Using optB86b-vdW calculations run in VASP, the density and volume per atom were determined for 12 crystals that contain germanium. The results are shown below. The mean atomic mass given in the table is not a calculated result but follows directly from the chemical formula.

| crystal | structure | mean atomic mass (u) | density (g/cm³) | volume per atom (Å³) |
|---|---|---|---|---|
| SrGeO3 | cubic perovskite | 42 | 6.1 | 11.39 |
| Ru4GeP | P4mm | 85 | 9.9 | 14.17 |
| Si5Ge2SnC4 | P3m1 | 38 | 4.3 | 14.53 |
| TiPtSiGe | Pmn2_1 | 86 | 8.8 | 16.14 |
| GeO2 | P6_222 | 35 | 3.4 | 17.03 |
| Li2Ga2SiGe | P-4m2 | 42 | 4.0 | 17.37 |
| ZnGeP2 | P-4m2 | 50 | 4.1 | 20.30 |
| Si3Ge | R3m | 39 | 3.1 | 20.91 |
| Zr2Ge2SnC | P3m1 | 76 | 5.9 | 21.61 |
| SiGe3 | P3m1 | 61 | 4.5 | 22.86 |
| CdGeP2 | P-4m2 | 62 | 4.5 | 22.94 |
| GeSb2Se4 | R3m | 90 | 5.8 | 25.93 |

Among all entries, the highest density is found for Ru4GeP and the lowest density for Si3Ge, with values of 9.9 g/cm³ and 3.1 g/cm³ respectively. Sorting the crystals by mean atomic mass reveals a general tendency for the density to be higher where the mean atomic mass is higher.

The trend does not hold for every pair. For CdGeP2 the mean atomic mass is 62 u, higher than the 42 u of SrGeO3, but the density of CdGeP2 is 4.5 g/cm³, which is lower than the 6.1 g/cm³ found for SrGeO3. Although the atoms of CdGeP2 are heavier than those of SrGeO3, CdGeP2 is the less dense of the two. This is because its volume per atom is larger, 22.94 Å³ compared with 11.39 Å³, and density is mean atomic mass divided by volume per atom. Li2Ga2SiGe and Si5Ge2SnC4 also go against the tendency. Although the mean atomic mass of Li2Ga2SiGe is higher (42 u compared with 38 u for Si5Ge2SnC4), its density of 4.0 g/cm³ is lower than the 4.3 g/cm³ found for Si5Ge2SnC4. Density is the mean atomic mass divided by the volume per atom. For Li2Ga2SiGe the mean atomic mass is higher than for Si5Ge2SnC4, but the volume per atom is larger still in proportion, 17.37 Å³ against 14.53 Å³. This is why Li2Ga2SiGe is the less dense crystal.